**Calculated Poisson's ratio, shear modulus and formation energy of crystals that contain aluminium**

The table lists the Poisson's ratio, shear modulus and formation energy of 10 crystals that contain aluminium, which we calculate with MACE-MPA-0 in MACE.

| crystal | Poisson's ratio | shear modulus (GPa) | formation energy (eV/atom) |
|---|---|---|---|
| Al3CoCu3 (Imm2) | 0.3385 | 43.58 | −0.2048 |
| Al2In5As5P2 (R3m) | 0.3206 | 24.88 | −0.2882 |
| AlIn3SbAs3 (R3m) | 0.3165 | 21.84 | −0.2368 |
| AlGaBSb3 (C222_1) | 0.3137 | 25.08 | 0.0934 |
| AlGa2In2SbAs4 (Cm) | 0.2990 | 25.43 | −0.2733 |
| AlGa5SbAs5 (P3m1) | 0.2934 | 29.76 | −0.3247 |
| ScAlO3 (cubic perovskite) | 0.2582 | 124.76 | −3.0043 |
| AlGaIn6Te7S (Cm) | 0.2513 | 11.08 | −0.3603 |
| LuScAl2O6 (P4/mmm) | 0.2403 | 131.05 | −3.1558 |
| Hf2AlC (P6_3/mmc) | 0.2340 | 94.75 | −0.7438 |

AlGaBSb3 has the highest formation energy in the table (0.0934 eV/atom), and LuScAl2O6 has the lowest formation energy (−3.1558 eV/atom). Sorting by Poisson's ratio, we find that the formation energy mostly rises along with it. Al2In5As5P2 departs from this tendency. Its Poisson's ratio is higher than that of AlGaBSb3 (0.3206 against 0.3137), but its formation energy is lower (−0.2882 eV/atom against 0.0934 eV/atom). The 4 crystals that contain antimony have a mean formation energy of −0.1853 eV/atom, and the others have one of −1.2929 eV/atom.